With optB88-vdW in CP2K, the mean nearest-neighbour distance and ionisation energy were calculated for 12 sheets that contain zirconium. The results are listed in the table.

| crystal | form | mean nearest-neighbour distance (Å) | ionisation energy (eV) |
|---|---|---|---|
| ZrS2 | single layer | 2.577 | 6.77 |
| ZrHfSnS6 | single layer | 2.530 | 6.81 |
| ZrHfSnSeS5 | single layer | 2.553 | 6.54 |
| ZrHf2S6 | single layer | 2.551 | 6.81 |
| ZrSnS4 | 2 layers | 2.579 | 6.81 |
| ZrHfSnSe6 | single layer | 2.674 | 6.03 |
| Zr2HfTiSe8 | 2 layers | 2.644 | 5.65 |
| ZrSe2 | single layer | 2.712 | 5.83 |
| ZrSeS | single layer | 2.622 | 6.08 |
| ZrHfS4 | single layer | 2.545 | 6.71 |
| ZrNCl | 2 layers | 2.352 | 6.94 |
| ZrHf4TiS12 | single layer | 2.512 | 6.69 |

A tendency is seen between ionisation energy and mean nearest-neighbour distance. Where the ionisation energy is higher, the mean nearest-neighbour distance is mostly smaller. ZrSnS4 is an exception. Its ionisation energy is higher than that of ZrHf4TiS12 (6.81 eV against 6.69 eV). Yet its mean nearest-neighbour distance, 2.579 Å, is larger than that of ZrHf4TiS12, 2.512 Å.